# Calculated surface energy and mean nearest-neighbour distance for a set of films with (110) faces

Tabulated are calculated surface energy and mean nearest-neighbour distance (PET-OMAD-S, UPET) for 11 films with (110) faces.

\begin{tabular}{lrrrr}
\hline
crystal & crystal structure & film & surface energy (J/m²) & mean nearest-neighbour distance (Å) \\
\hline
Sr2Si(110) & Pnma & 4.3 Å & 0.5 & 3.098 \\
PbSe(110) & rock salt & 11.0 Å & 0.5 & 2.948 \\
GePb(110) & zinc blende & 4.5 Å & 0.5 & 2.728 \\
PdSn4(110) & Ccce & 8.4 Å & 0.6 & 2.680 \\
ZnSnSb2(110) & I-42d & 4.5 Å & 0.5 & 2.655 \\
Cu(110) & fcc & 5.0 Å & 2.0 & 2.441 \\
ZnSnP2(110) & I-42d & 4.0 Å & 0.7 & 2.356 \\
MgSiAs2(110) & I-42d & 4.2 Å & 0.6 & 2.347 \\
GaN(110) & zinc blende & 4.8 Å & 1.9 & 1.878 \\
LiSi2N3(110) & Cmc2\_1 & 4.6 Å & 1.7 & 1.727 \\
ZrSiO4(110) & I4\_1/amd & 4.7 Å & 1.3 & 1.727 \\
\hline
\end{tabular}

Crystals with a higher surface energy mostly have a smaller mean nearest-neighbour distance. Counter to this, the mean nearest-neighbour distance of Cu(110) (2.441 Å) is larger than that of ZrSiO4(110) (1.727 Å), although Cu(110) has the higher surface energy (2.0 J/m² against 1.3 J/m²).